# Formation energy, effective hole mass and minimum direct gap of crystals of space group P4/mmm: calculated values

The formation energy, effective hole mass and minimum direct gap of 10 crystals of space group P4/mmm are given below. These values come from calculations with r2SCAN in VASP 6.6.1.

| crystal | formation energy (eV/atom) | hole mass (mₑ) | minimum direct gap (eV) |
|---|---|---|---|
| SrZrAl2O6 | -3.28 | 0.8 | 2.734 |
| SrCaO2 | -3.08 | 0.9 | 3.830 |
| SrTiAl2O6 | -2.94 | 0.7 | 1.018 |
| KYSn2O6 | -2.31 | 1.6 | 3.107 |
| NaYSn2O6 | -2.26 | 1.6 | 3.267 |
| CsCaIBr2 | -2.23 | 1.2 | 5.022 |
| CsPbI2Br | -1.40 | 0.2 | 1.745 |
| CsMg4P3 | -0.81 | 1.2 | 1.863 |
| RbMg4As2P | -0.81 | 0.7 | 1.772 |
| Cd2AgCCl | 0.19 | 0.4 | 1.035 |

There is a general trend between the minimum direct gap and the effective hole mass. It is not strict, but a larger minimum direct gap mostly means a larger effective hole mass. An exception to the trend: SrCaO2 has a larger minimum direct gap than KYSn2O6 (3.830 eV against 3.107 eV), but a smaller effective hole mass (0.9 mₑ against 1.6 mₑ).